Using LAMMPS 22 Jul 2025 at the Stillinger-Weber level, we calculated the elastic constant C11, elastic constant C12 and shear modulus of 7 crystals that contain mercury. The values are listed below. These results do not show whether each crystal can be made, and a number of them are purely hypothetical.

| crystal | structure | C11 (GPa) | C12 (GPa) | shear modulus (GPa) |
|---|---|---|---|---|
| ZnHgS2 | P3m1 | 130.3 | 67.38 | 28.10 |
| Zn4Hg4TeSe3S4 | P3m1 | 110.2 | 52.59 | 27.80 |
| Cd2Hg6Se3S5 | P3m1 | 97.1 | 45.28 | 25.22 |
| HgCdSe2 | P6_3mc | 87.3 | 37.03 | 24.62 |
| Cd4Hg4Te3Se4S | R3m | 78.3 | 34.87 | 20.98 |
| Cd2HgTe3 | P3m1 | 68.7 | 30.65 | 17.98 |
| Hg5Te2Se3 | R3m | 70.2 | 36.24 | 16.32 |

The elastic constant C11 ranges from 68.7 GPa for Cd2HgTe3 to 130.3 GPa for ZnHgS2. As the shear modulus becomes higher, the elastic constant C11 mostly becomes higher too, with some exceptions. The trend does not hold everywhere. Compare Cd2HgTe3 and Hg5Te2Se3, with a shear modulus of 17.98 GPa and 16.32 GPa respectively. Although Cd2HgTe3 has the higher shear modulus, its elastic constant C11 of 68.7 GPa is lower than the 70.2 GPa found for Hg5Te2Se3.